**Computed minimum direct gap and volume per atom for crystals of space group P4_2/nmc**

The minimum direct gap and volume per atom of the 8 crystals of space group P4_2/nmc in the following table are calculated values, obtained with r2SCAN+D3(BJ) as implemented in GPAW 26.7.0.

| crystal | minimum direct gap (eV) | volume per atom (Å³) |
|---|---|---|
| HgI2 | 1.557 | 41.17 |
| ZnI2 | 2.910 | 36.01 |
| HgBr2 | 1.755 | 33.11 |
| CdCl2 | 3.397 | 24.48 |
| ZrSe2 | 0.837 | 23.67 |
| ZnCl2 | 4.511 | 23.46 |
| GeS2 | 1.746 | 22.12 |
| SiS2 | 2.322 | 20.72 |

Within this set, knowing the minimum direct gap of a crystal says little about its volume per atom. Although the minimum direct gap of HgBr2 (1.755 eV) is almost equal to that of GeS2 (1.746 eV), their volumes per atom differ markedly, at 33.11 Å³ and 22.12 Å³.